The values in the table below are the Young's modulus, minimum optical phonon frequency, mean nearest-neighbour distance and bulk modulus of 14 crystals of four elements, calculated with MACE-MPA-0 using MACE.

```
crystal     structure  Young's modulus (GPa)  min. optical phonon at Γ (cm⁻¹)  mean nearest-neighbour distance (Å)  bulk modulus (GPa)
GaInB2N4         P2/m                 125.99                             92.2                               1.5563                 131
AlCuSi2O6        C2/c                  70.30                             26.1                               1.6605                  58
Cr2CoAuO4        C2/m                 118.27                             61.1                               2.0006                 139
Zr2TiNbO8        C2/m                 214.99                            -94.3                               2.0435                 191
Ta2NbCN2         Amm2                 250.72                            111.2                               2.1057                 284
TiTaNb2N4        R-3m                 299.66                             11.9                               2.1608                 314
Hf2Ta3V2C7        R3m                 508.06                             67.3                               2.2004                 316
ZrTaNb2N4        R-3m                 202.32                            -48.9                               2.2217                 316
V4ZnPbC2        P-6m2                 177.32                             56.3                               2.2439                 159
FeCo4W3P4          Pm                 268.05                             90.7                               2.2531                 250
ZrHfCO            R3m                 269.63                            113.3                               2.2703                 216
YSc2InN4       I4/mmm                 304.30                            150.6                               2.3106                 185
Al6GaBiAs6        R3m                  77.66                             30.1                               2.4908                  71
CsLuCdS3         Cmcm                  36.43                             32.5                               2.7281                  23
```

The largest mean nearest-neighbour distance belongs to CsLuCdS3 and the smallest mean nearest-neighbour distance belongs to GaInB2N4, with values of 2.7281 Å and 1.5563 Å. I looked for a link between the mean nearest-neighbour distance and the minimum optical phonon frequency, but within this table there is none that stands out. A similar mean nearest-neighbour distance does not guarantee a similar minimum optical phonon frequency: Hf2Ta3V2C7 and ZrTaNb2N4 have mean nearest-neighbour distances of 2.2004 Å and 2.2217 Å but minimum optical phonon frequencies of 67.3 cm⁻¹ and -48.9 cm⁻¹. The table lists the phonon frequencies, and any that are negative are really imaginary. That is the sign that the structure is not stable in this particular form.